### Crystals of two elements: computed net spin moments per atom

Below you will find net spin moments per atom of 18 crystals of two elements. The numbers come from LAK calculations run in VASP. The crystal structures had been relaxed beforehand with PBE. Unlike the other columns, mean atomic mass follows from the chemical formula alone.

| crystal | structure | net moment per atom (μB) | mean atomic mass (u) |
|---|---|---|---|
| MnSi | P2_13 | 1.0 | 42 |
| FeSi | rock salt | 1.3 | 42 |
| FeCl2 | rutile | 1.3 | 42 |
| Co2P | P-62m | 0.6 | 50 |
| CoCu | NiAs type | 0.9 | 61 |
| CoCu | Cmme | 0.9 | 61 |
| MnZn3 | P4/mmm | 0.0 | 63 |
| CoRh | R-3m | 1.5 | 81 |
| MnSb | NiAs type | 1.8 | 88 |
| TiCd2 | P6_3/mmc | 0.5 | 91 |
| MnPd3 | I4/mmm | 1.3 | 94 |
| TbS | rock salt | 2.9 | 95 |
| V2Te3 | R-3 | 0.8 | 97 |
| CoIr | NiAs type | 1.3 | 126 |
| NiPt | P2 | 0.6 | 127 |
| NiPt | I4_1/amd | 0.7 | 127 |
| MnPt4 | I4/mmm | 0.8 | 167 |
| DyBi | rock salt | 2.4 | 186 |

Knowing the net spin moment per atom of a crystal here tells you little about its mean atomic mass. TbS comes out on top for net spin moment per atom with 2.9 μB, while MnZn3 sits at the bottom with 0.0 μB.